# Ionisation energy, mean nearest-neighbour distance, electron affinity and minimum direct gap in a set of films with (010) faces that contain phosphorus

We calculated the ionisation energy, mean nearest-neighbour distance, electron affinity and minimum direct gap of 7 films with (010) faces that contain phosphorus with PBEsol, using GPAW 26.7.0, and the results are collected in the table.

```
crystal       crystal structure                   film  ionisation energy (eV)  mean nearest-neighbour distance (Å)  electron affinity (eV)  minimum direct gap (eV)
Al5InP6(010)                 Cm                 11.7 Å                    5.67                                2.363                    4.53                    1.564
Al3As2P(010)                 Cc                 11.9 Å                    5.45                                2.386                    4.51                    1.369
Si2P2S(010)              Cmc2_1                  6.3 Å                    5.01                                2.208                    4.23                    0.781
Cd2AsP(010)                   –  8 Å, P at the surface                    4.75                                2.453                    4.11                    0.720
Al4As3P(010)                 Cm                  4.0 Å                    5.80                                2.358                    3.80                    2.107
BaPCl(010)                   Cc                  4.7 Å                    3.73                                2.530                    2.61                    1.120
Sr3P4(010)                 Fdd2                  4.3 Å                    3.29                                2.570                    1.91                    1.373
```

As a rule, though not a strict one, the crystals with a higher ionisation energy are those with a smaller mean nearest-neighbour distance. One exception is Al5InP6(010) compared with Si2P2S(010). Although the ionisation energy of Al5InP6(010) is higher, at 5.67 eV against 5.01 eV, its mean nearest-neighbour distance of 2.363 Å is larger than the 2.208 Å of Si2P2S(010). The largest mean nearest-neighbour distance in the table belongs to Sr3P4(010), at 2.570 Å, and the smallest to Si2P2S(010), at 2.208 Å.